**Point defects in crystals that contain silicon: distance to the site's neighbours and change in volume per atom**

We run GPAW with r2SCAN on 16 point defects in crystals that contain silicon and report their calculated distance to the site's neighbours and change in volume per atom in the table.

```
crystal    crystal structure                      defect  mean distance to neighbours (Å)  change in volume (%)
WSiC2                 P6_3mc  Al-doped, cell of 32 atoms                           2.0269                   1.0
Si3N4                 P6_3/m  Se-doped, cell of 28 atoms                           1.9619                   2.6
Si2Ge                   P3m1  As-doped, cell of 24 atoms                           2.4488                   0.3
Si3SnO8                 Cmmm  Ge-doped, cell of 24 atoms                           1.8869                   2.2
SiGe2                   P3m1                      25% Ga                           2.4590                   1.3
MoSiC2                P6_3mc                       25% P                           2.2002                  12.1
CaPd2Si2              I4/mmm  As-doped, cell of 25 atoms                           2.5676                   0.8
CaIn2Si2                P4mm                      25% Mg                           3.0212                  -1.7
Pt2SiGe               Pmn2_1                      25% Ga                           2.6799                  -0.7
Si3Ge5Sn2                R3m  Sb-doped, cell of 30 atoms                           2.7067                   2.2
Si7SnC8                   Cm                     12.5% N                           1.9641                  -0.6
SiC                 wurtzite  Zn-doped, cell of 36 atoms                           2.0413                   1.2
TiSi2C3               P6_3mc                     16.7% N                           1.9458                  -1.3
Ti4Si7Ge                  C2                      25% Hf                           2.7411                   3.9
SiSn                    P3m1                    16.7% Al                           2.6811                   1.6
PdPtSi2               Pmc2_1                      25% Zn                           2.6577                   0.1
```

The change in volume per atom ranges from -1.7 % for CaIn2Si2 with 25% Mg to 12.1 % for MoSiC2 with 25% P. Across the table, the distance to the site's neighbours gives no clear guide to the change in volume per atom.